Distance to the site's neighbours and change in volume per atom of point defects in crystals that contain tellurium

The table below lists the distance to the site's neighbours and change in volume per atom of 8 point defects in crystals that contain tellurium, which I calculated with BEEF-vdW in VASP.

\begin{tabular}{lrrrr}
\hline
crystal & crystal structure & defect & mean distance to neighbours (Å) & change in volume (\%) \\
\hline
ScTe & NiAs type & Bi-doped, cell of 36 atoms & 3.218 & 1.7 \\
HfTe2 & CdI2 type & La-doped, cell of 27 atoms & 3.150 & 4.4 \\
Hf3Te2 & I4/mmm & I-doped, cell of 25 atoms & 3.040 & 0.4 \\
As2Te3 & C2/m & 8.33\% Bi & 3.000 & -2.2 \\
SiTe2 & CdI2 type & 11.1\% Au & 2.817 & -0.1 \\
Zr3Te2 & I4/mmm & Se-doped, cell of 25 atoms & 2.798 & -0.9 \\
PdTe & NiAs type & S-doped, cell of 32 atoms & 2.745 & -1.5 \\
ZnTe & zinc blende & C-doped, cell of 32 atoms & 2.480 & -1.7 \\
\hline
\end{tabular}

La-doped HfTe2 has the largest change in volume per atom in the table, at 4.4 %, and As2Te3 with 8.33% Bi the smallest change in volume per atom, at -2.2 %. The data show a positive link between change in volume per atom and distance to the site's neighbours, although some crystals may not follow it. Not every crystal fits. Compared with As2Te3 with 8.33% Bi, Se-doped Zr3Te2 has a larger change in volume per atom (-0.9 % versus -2.2 %) but a smaller distance to the site's neighbours (2.798 Å versus 3.000 Å).